# Films with (111) faces and their calculated work function and density of states near the Fermi level

For 6 films with (111) faces the table gives work function and density of states near the Fermi level. The numbers were calculated with LDA, run in VASP 6.6.1. The atoms sit where a prior r2SCAN relaxation put them.

```
crystal     crystal structure    film  work function (eV)  DOS within 0.2 eV of the Fermi level (states/eV per atom)
V(111)                    bcc   3.4 Å                4.53                                                      1.395
Pt3O4(111)              Pm-3n   6.4 Å                5.85                                                      0.861
IrSi2(111)           fluorite   6.6 Å                5.19                                                      0.505
Ga2Au(111)       antifluorite  10.5 Å                4.53                                                      0.443
Cu3Pt(111)         Cu3Au type  10.6 Å                5.39                                                      0.403
Cu3Ag(111)         Cu3Au type   8.6 Å                5.06                                                      0.262
```

There is no clear pattern between work function and density of states near the Fermi level across these crystals. The highest density of states near the Fermi level belongs to V(111), at 1.395 states/eV per atom, and the lowest density of states near the Fermi level to Cu3Ag(111), at 0.262 states/eV per atom.